The table lists the maximum shift of a host atom and outward shift of the neighbours of 11 magnesium vacancies. All values were calculated with MACE-MPA-0 in MACE 0.3.16.

```
crystal    crystal structure                                                               defect  max. shift of a host atom (Å)  mean outward shift of neighbours (Å)
MgCdSe2                I-42d                                         Mg vacancy, cell of 31 atoms                          0.252                                 -0.15
MgZn3TeS3               P3m1                                         Mg vacancy, cell of 31 atoms                          0.148                                 -0.04
MgGeN2                  P3m1                                         Mg vacancy, cell of 35 atoms                          0.075                                 -0.02
Mg2MnB6                 C2/m                                         Mg vacancy, cell of 26 atoms                          0.085                                  0.00
MgZnSi2O6                 R3                                         Mg vacancy, cell of 39 atoms                          0.348                                  0.06
KMgAs                   Pmmn  Mg vacancy, −3% biaxial strain in the (100) plane, cell of 23 atoms                          0.207                                  0.15
CaMgC2O6                 R-3                                         Mg vacancy, cell of 39 atoms                          0.194                                  0.18
MgZn3O4                 P3m1                                         Mg vacancy, cell of 31 atoms                          0.331                                  0.19
MgZn2CdO4               P3m1                                         Mg vacancy, cell of 31 atoms                          0.313                                  0.21
Mg4SiGeO8                I-4                                         Mg vacancy, cell of 27 atoms                          0.406                                  0.23
Mg2P2O7                 C2/m                                         Mg vacancy, cell of 32 atoms                          0.767                                  0.38
```

The largest maximum shift of a host atom in the table belongs to the Mg vacancy in Mg2P2O7 (0.767 Å). The smallest maximum shift of a host atom belongs to the Mg vacancy in MgGeN2 (0.075 Å). In most cases, a larger outward shift of the neighbours goes with a larger maximum shift of a host atom. Compare the Mg vacancy in Mg2MnB6 with the Mg vacancy in MgCdSe2. The outward shift of the neighbours of the Mg vacancy in Mg2MnB6 is larger, at 0.00 Å against -0.15 Å. But its maximum shift of a host atom is smaller, at 0.085 Å against 0.252 Å. The 6 crystals that contain oxygen have a mean maximum shift of a host atom of 0.393 Å. The others have a mean of 0.153 Å.